The densities of 10 crystals that contain arsenic are given below. These values come from calculations with PBE in VASP. The mean atomic mass is not a calculated result. It follows directly from the chemical formula.

| crystal | structure | mean atomic mass (u) | density (g/cm³) |
|---|---|---|---|
| RbBiAs | P4/nmm | 123.1 | 5.17 |
| Sn3As | R-3m | 107.8 | 6.68 |
| In3SbAs2 | P2 | 102.7 | 6.58 |
| InAs | NiAs type | 94.9 | 6.53 |
| In2AsN | P-4m2 | 79.6 | 5.99 |
| GaAsSe3 | R-3 | 76.3 | 5.32 |
| GaAs | P4_2/mmc | 72.3 | 4.88 |
| CaMg2As6 | Fm-3m | 59.8 | 4.19 |
| Sc6As | P6/mmm | 49.2 | 3.60 |
| Si2As | F-43m | 43.7 | 3.92 |

A tendency appears when we sort by the density. As the density becomes higher, the mean atomic mass mostly becomes higher. InAs and RbBiAs run against this tendency. Although InAs has the higher density (6.53 g/cm³, compared with 5.17 g/cm³ for RbBiAs), its mean atomic mass of 94.9 u is lower than the 123.1 u of RbBiAs. The atoms of RbBiAs are heavier than those of InAs. Even so, RbBiAs is less dense. Its atoms take up more room, 39.6 Å³ per atom against 24.1 Å³. Density is mean atomic mass divided by volume per atom, and here the volume wins. We now average the density over two groups. For the 3 crystals that contain indium, the mean is 6.37 g/cm³. For all others it is 4.82 g/cm³.